### Calculated minimum direct gap and mean nearest-neighbour distance of films that contain sulfur

For 12 films that contain sulfur, the table reports the minimum direct gap and mean nearest-neighbour distance as calculated with LDA in SIESTA.

| crystal | crystal structure | film | minimum direct gap (eV) | mean nearest-neighbour distance (Å) |
|---|---|---|---|---|
| Ge2TeS(11-20) | R3m | 6.0 Å | 0.6 | 2.50 |
| Pb2SeS(100) | P4/nmm | 6.4 Å | 0.9 | 2.72 |
| MgCdTeS(11-20) | R3m | 8.6 Å | 1.9 | 2.51 |
| Cd2TeS(110) | – | 9 Å, S at the surface | 1.1 | 2.57 |
| Li2S(11-20) | P6_3/mmc | 5.8 Å | 3.0 | 2.30 |
| PbS(001) | rock salt | 5.9 Å | 1.6 | 2.68 |
| CdHgS2(11-20) | R3m | 8.3 Å | 1.3 | 2.46 |
| CdHgSeS(11-20) | R3m | 4.2 Å | 1.7 | 2.49 |
| CdS(110) | zinc blende | 6.2 Å | 1.9 | 2.46 |
| Al2S3(10-10) | R-3c | 7.0 Å | 2.1 | 2.26 |
| Zn2SeS(11-20) | R3m | 7.9 Å | 2.5 | 2.31 |
| MgZnSeS(11-20) | P3m1 | 8.1 Å | 2.8 | 2.36 |

The mean nearest-neighbour distance and the minimum direct gap mostly run in opposite directions: a larger mean nearest-neighbour distance usually comes with a smaller minimum direct gap. One exception involves MgCdTeS(11-20) and CdHgS2(11-20). The mean nearest-neighbour distance of MgCdTeS(11-20) (2.51 Å) exceeds that of CdHgS2(11-20) (2.46 Å), while its minimum direct gap (1.9 eV) is larger than that of CdHgS2(11-20) (1.3 eV). A mean minimum direct gap of 1.2 eV holds for the 3 crystals that contain tellurium, against 2.0 eV for the rest.